The table lists the surface energy, mean nearest-neighbour distance and density of states near the Fermi level of 10 films with (110) faces that contain vanadium, calculated with r2SCAN in the unnamed plane-wave code.

| crystal | crystal structure | film | surface energy (J/m²) | mean nearest-neighbour distance (Å) | DOS within 0.2 eV of the Fermi level (states/eV per atom) |
|---|---|---|---|---|---|
| VRu(110) | CsCl type | 8.4 Å | 2.4 | 2.511 | 0.955 |
| VRh8(110) | I4/mmm | 11.3 Å | 2.5 | 2.602 | 1.255 |
| TiVGe4(110) | F222 | 8.5 Å | 1.5 | 2.529 | 0.431 |
| V3GeN(110) | Cmcm | 5.7 Å | 2.3 | 2.005 | 0.698 |
| V2In(110) | I4/mmm | 8.9 Å | 2.0 | 2.487 | 0.964 |
| TiVC2(110) | P4/mmm | 16.8 Å | 1.4 | 2.072 | 0.361 |
| V(110) | bcc | 6.3 Å | 2.7 | 2.507 | 1.507 |
| V8Au(110) | I4/mmm | 18.8 Å | 3.2 | 2.539 | 1.150 |
| TiVSi2Ge2(110) | F222 | 6.2 Å | 1.6 | 2.431 | 0.542 |
| VO2(110) | rutile | 12.8 Å | 0.3 | 1.828 | 0.291 |

The surface energy and the mean nearest-neighbour distance tend to rise together. Compare V3GeN(110) with TiVGe4(110): the surface energy is 2.3 J/m² and 1.5 J/m² respectively, so V3GeN(110) has the higher surface energy, yet its mean nearest-neighbour distance is smaller (2.005 Å against 2.529 Å). The extremes of mean nearest-neighbour distance are VRh8(110) with 2.602 Å and VO2(110) with 1.828 Å.